This table holds calculated volume per atom, density and band gap for 7 crystals of space group R3 that contain carbon. I ran the calculations in Quantum ESPRESSO at the PBEsol level. Unlike the other columns, the mean atomic mass comes from the formula, not from the calculations.

\begin{tabular}{lrrrr}
\hline
crystal & volume per atom (Å³) & mean atomic mass (u) & density (g/cm³) & band gap (eV) \\
\hline
Si7C & 15.529 & 26 & 2.788 & 0.00 \\
CaMgSiCO6 & 11.462 & 20 & 2.904 & 4.09 \\
Ga3InC6N12 & 12.060 & 26 & 3.531 & 1.90 \\
GaIn3C6N12 & 13.368 & 30 & 3.695 & 2.04 \\
Nb2V3WC3 & 11.974 & 62 & 8.606 & 0.00 \\
NbV3W2C3 & 11.707 & 72 & 10.236 & 0.00 \\
TaWMoC3 & 10.557 & 83 & 13.024 & 0.00 \\
\hline
\end{tabular}

I find that a higher density usually goes with a higher mean atomic mass here. One deviation concerns CaMgSiCO6 and Si7C: with 2.904 g/cm³ against 2.788 g/cm³, CaMgSiCO6 has the higher density, yet its mean atomic mass, 20 u, is lower than the 26 u of Si7C. Si7C is less dense than CaMgSiCO6 even though its atoms are heavier. The reason is that they take up more room, with a volume per atom of 15.529 Å³ against 11.462 Å³. Separating out the 3 crystals that contain tungsten gives a mean density of 10.622 g/cm³ for them and 3.229 g/cm³ for the rest.

As usual for PBEsol, the calculated band gaps are likely smaller than measured ones.